### Band gaps across crystals that contain hydrogen

We calculated the band gaps for 11 crystals that contain hydrogen, using PBEsol in the unnamed code, and collected the results in the table that follows. The mean atomic mass is just the formula worked out, not something the calculations produce.

```json
[
  {"crystal": "KHF2 (I4/mcm)", "mean atomic mass (u)": 19.53, "band gap (eV)": 7.1},
  {"crystal": "KH (zinc blende)", "mean atomic mass (u)": 20.05, "band gap (eV)": 3.5},
  {"crystal": "MgH2 (CdI2 type)", "mean atomic mass (u)": 8.77, "band gap (eV)": 3.3},
  {"crystal": "Mg2RuH6 (Fm-3m)", "mean atomic mass (u)": 17.30, "band gap (eV)": 3.0},
  {"crystal": "HCl (I4/mmm)", "mean atomic mass (u)": 18.23, "band gap (eV)": 2.9},
  {"crystal": "CsH (Pm-3m)", "mean atomic mass (u)": 66.96, "band gap (eV)": 2.5},
  {"crystal": "MgAgH3 (cubic perovskite)", "mean atomic mass (u)": 27.04, "band gap (eV)": 0.2},
  {"crystal": "InH (CsCl type)", "mean atomic mass (u)": 57.91, "band gap (eV)": 0.0},
  {"crystal": "Ta2H (C222)", "mean atomic mass (u)": 120.97, "band gap (eV)": 0.0},
  {"crystal": "KSnH3 (cubic perovskite)", "mean atomic mass (u)": 32.17, "band gap (eV)": 0.0},
  {"crystal": "HfH3 (R-3c)", "mean atomic mass (u)": 45.38, "band gap (eV)": 0.0}
]
```

The mean band gap is 3.5 eV for the 3 crystals that contain potassium and 1.5 eV for all the rest. Looking across the table, a higher mean atomic mass tends to come with a smaller band gap. The tendency does not hold for every pair. CsH has the higher mean atomic mass (66.96 u against 32.17 u for KSnH3), yet its band gap of 2.5 eV is larger than that of KSnH3, at 0.0 eV. Likewise, if you compare KHF2 with MgH2, you find that the mean atomic mass of KHF2 is higher, at 19.53 u versus 8.77 u, but the band gap of KHF2 (7.1 eV) is larger than that of MgH2 (3.3 eV).

Usually the band gaps that PBEsol gives are smaller than the measured gaps.